The maximum atomic spin moment and volume per atom given here for 9 crystals of three elements were obtained by calculation, with PBE+U as the method and VASP as the code. The mean atomic mass is taken from the chemical formula and does not depend on the calculations.

```
crystal     structure  mean atomic mass (u)  max. spin moment of an atom (μB)  volume per atom (Å³)
SrEu2Au2          R-3                157.10                               6.8                  32.8
GdPt3Si        P4/nmm                154.12                               6.9                  18.9
Eu2AlAu2       P4/mbm                144.97                               6.8                  26.2
GdAlPt           Pnma                126.44                               6.9                  20.3
Gd9In14Co7      Fm-3m                114.51                               7.0                  22.6
Gd3AlO6        Cmc2_1                 59.47                               6.8                  14.0
CrSnO3         P2_1/m                 43.74                               3.0                  11.6
Co3TeF12       I4/mmm                 33.27                               3.2                  16.0
MgVF5            C2/c                 24.32                               1.9                  12.9
```

Among all entries, SrEu2Au2 shows the largest volume per atom and CrSnO3 the smallest volume per atom, with values of 32.8 Å³ and 11.6 Å³ respectively. The two properties tend to move together: where the volume per atom is larger, the mean atomic mass is usually higher too. The tendency does not hold for Gd9In14Co7 and GdPt3Si. Here the crystal with the larger volume per atom is Gd9In14Co7 (22.6 Å³ against 18.9 Å³), but the mean atomic mass of Gd9In14Co7 (114.51 u) is lower than that of GdPt3Si (154.12 u).